Electronic permittivity, mean nearest-neighbour distance and band gap in crystals that contain oxygen

For 8 crystals that contain oxygen, the electronic permittivity, mean nearest-neighbour distance and band gap given below were obtained from PBE calculations performed in VASP.

```
crystal            electronic relative permittivity  mean nearest-neighbour distance (Å)  band gap (eV)
Li8ZrO6 (R-3)                                 3.418                                 1.94            4.9
LaLu3Cl4O4 (I4mm)                             3.866                                 2.49            4.3
Si2SnO6 (C2)                                  2.753                                 1.67            3.2
Na5Li3O4 (P-43m)                              3.086                                 2.28            2.6
ZrSnO4 (I4_1/amd)                             5.074                                 1.99            2.5
Ta2O5 (Cmmm)                                  5.455                                 1.95            2.2
CeSnO4 (I4_1/amd)                             6.226                                 2.02            1.5
NbVO5 (Pmc2_1)                                5.359                                 1.78            1.5
```

Across the table, electronic permittivity and band gap tend to run in opposite directions: crystals with a higher electronic permittivity mostly have a smaller band gap. Li8ZrO6 and Si2SnO6 run counter to this trend. The electronic permittivity is 3.418 for Li8ZrO6 and 2.753 for Si2SnO6, whereas the band gap is 4.9 eV and 3.2 eV, so that the band gap of Li8ZrO6 is larger despite its higher electronic permittivity.